## Crystals of two elements: density and volume per atom

This table holds calculated density and volume per atom for 10 crystals of two elements. The method is PBE, the unnamed program. The mean atomic mass follows directly from each formula.

\begin{tabular}{lrrrr}
\hline
crystal & structure & mean atomic mass (u) & density (g/cm³) & volume per atom (Å³) \\
\hline
CaB6 & P4/mmm & 14.99 & 2.1 & 12.06 \\
KH & P6\_3/mmc & 20.05 & 1.2 & 27.32 \\
LiCl & R3m & 21.20 & 1.7 & 20.83 \\
Si2C & P-6m2 & 22.73 & 2.9 & 12.96 \\
GeN & WC type & 43.32 & 5.0 & 14.27 \\
Sn2F & Pn-3m & 85.47 & 5.3 & 26.76 \\
Sn3Se & Cu3Au type & 108.78 & 6.7 & 26.84 \\
Ti2W3 & P6\_3/mmc & 129.45 & 12.9 & 16.63 \\
Ta4In3 & P6/mmm & 152.61 & 13.0 & 19.52 \\
HgOs & rock salt & 195.41 & 16.3 & 19.89 \\
\hline
\end{tabular}

At 16.3 g/cm³, the density of HgOs is the highest in the table. At 1.2 g/cm³, that of KH is the lowest. A higher density tends to go with a higher mean atomic mass.

One exception is CaB6. Its density is higher than that of KH, 2.1 g/cm³ against 1.2 g/cm³, but its mean atomic mass is lower, 14.99 u against 20.05 u. Density equals mean atomic mass divided by volume per atom. The atoms of KH are heavier than those of CaB6, but the volume per atom is larger still (27.32 Å³ against 12.06 Å³), so KH is less dense.